## A comparison of ionisation energy, electron affinity and mean nearest-neighbour distance among films with (11-20) faces

This section collects the ionisation energy, electron affinity and mean nearest-neighbour distance of 13 films with (11-20) faces. Every value was obtained from PBEsol calculations carried out in GPAW.

```
crystal          crystal structure    film  ionisation energy (eV)  electron affinity (eV)  mean nearest-neighbour distance (Å)
Al2AsP(11-20)                 P3m1  15.7 Å                     5.4                    3.93                                2.378
CdPbSeS(11-20)                 R3m   8.2 Å                     4.9                    3.68                                2.596
Y2SO2(11-20)                 P-3m1   5.6 Å                     4.2                    2.14                                2.289
B3AsP2(11-20)                 P3m1   6.5 Å                     5.6                    5.11                                1.931
HfSiC2(11-20)                  R3m   9.9 Å                     3.8                    3.01                                1.930
ZnHgTeSe(11-20)               P3m1   8.6 Å                     5.4                    4.29                                2.502
In2SbP(11-20)                 P3m1   6.6 Å                     5.1                    4.41                                2.597
GaBAs2(11-20)                  R3m   3.7 Å                     5.5                    4.13                                2.099
LiAlS2(11-20)                  R3m   7.5 Å                     6.1                    3.62                                2.223
Zn2BeS3(11-20)                P3m1   5.5 Å                     6.2                    3.91                                2.158
ZnCdSe2(11-20)                 R3m   6.2 Å                     5.7                    3.96                                2.449
NbGaC2(11-20)                P-3m1   3.5 Å                     4.6                    4.56                                1.996
AlBP2(11-20)                  P3m1  10.5 Å                     4.8                    4.16                                2.050
```

- Here the electron affinity varies without any evident dependence on the ionisation energy.
- The 4 crystals that contain sulfur have a mean electron affinity of 3.34 eV, while the mean for the remaining crystals is 4.17 eV.
- Among all entries, the largest electron affinity is found for B3AsP2(11-20) and the smallest electron affinity for Y2SO2(11-20), with values of 5.11 eV and 2.14 eV respectively.